Density of states near the Fermi level and work function for a set of films with (010) faces

For 10 films with (010) faces I computed the density of states near the Fermi level and work function with LDA in Quantum ESPRESSO 7.5, and the results are collected in the table below. These calculations start from structures that had already been relaxed with PBE.

| crystal | crystal structure | film | DOS within 0.2 eV of the Fermi level (states/eV per atom) | work function (eV) |
|---|---|---|---|---|
| Co2Rh(010) | Immm | 9.0 Å | 1.6 | 5.1 |
| Al2Mo(010) | Cmmm | 12.1 Å | 1.0 | 4.6 |
| MnNiP(010) | Pnma | 6.9 Å | 0.9 | 4.9 |
| TaW(010) | – | 12 Å, Ta at the surface | 0.8 | 5.0 |
| Ta3W5Mo2(010) | – | 12 Å, Mo at the surface | 0.7 | 4.8 |
| TaNbAsP(010) | Imm2 | 10.3 Å | 0.6 | 4.9 |
| Ta2Se2O3(010) | – | 13 Å, Se at the surface | 0.4 | 4.6 |
| Si2C(010) | C2/m | 9.7 Å | 0.2 | 4.8 |
| Li3Ge2B3C13(010) | – | 12 Å, Ge at the surface | 0.1 | 3.8 |
| Li3Si2B3C13(010) | – | 12 Å, Si at the surface | 0.0 | 4.0 |

Of all the entries, Co2Rh(010) shows the highest density of states near the Fermi level (1.6 states/eV per atom) and Li3Si2B3C13(010) the lowest (0.0 states/eV per atom). There is a general tendency for the density of states near the Fermi level to be higher where the work function is larger, with some exceptions.

One pair that goes against the trend is TaNbAsP(010) and Al2Mo(010). The work function is 4.9 eV for TaNbAsP(010) and 4.6 eV for Al2Mo(010), while the density of states near the Fermi level is 0.6 states/eV per atom and 1.0 states/eV per atom, so the density of states near the Fermi level of TaNbAsP(010) is lower despite its larger work function. The 3 crystals that contain carbon have a mean density of states near the Fermi level of 0.1 states/eV per atom, against 0.9 states/eV per atom for the rest.